Computed work function and mean nearest-neighbour distance for films that contain mercury

The following table contains calculated work function and mean nearest-neighbour distance for 11 films that contain mercury. The calculations were done with PBE in VASP.

```
crystal           crystal structure                     film  work function (eV)  mean nearest-neighbour distance (Å)
Hg3TeSe2(010)                  Imm2                   20.4 Å                 5.2                               2.7083
Ni2HgSi(110)                 P4/mmm                    8.1 Å                 4.6                               2.4352
ZnNi2Hg(110)                      –   8 Å, Hg at the surface                 4.5                               2.5129
Mg7Au3Hg2(0001)                   –  13 Å, Hg at the surface                 4.2                               2.7765
MgNi4HgSi2(110)                   –   8 Å, Mg at the surface                 4.1                               2.4147
Na3Ag2Hg4(10-10)                  –  14 Å, Ag at the surface                 3.9                               3.0092
InHg3(100)                     Pmmn                    5.7 Å                 3.9                               3.2587
HgPtPb4(100)                   I422                   11.3 Å                 3.8                               2.9465
LaMgHg2(110)                Heusler                   10.5 Å                 3.5                               3.1770
LiHg(001)                         –   8 Å, Li at the surface                 3.1                               2.8342
KHg2(110)                      Imma                    4.5 Å                 2.8                               3.3254
```

Crystals with a larger work function tend to have a smaller mean nearest-neighbour distance, although the trend is not without exceptions. The tendency does not hold for InHg3(100) and LiHg(001). The work function of InHg3(100) is larger (3.9 eV, against 3.1 eV for LiHg(001)). Its mean nearest-neighbour distance is larger (3.2587 Å, against 2.8342 Å). Of the crystals in the table, 3 contain nickel. Their mean work function is 4.4 eV, while that of the others is 3.8 eV.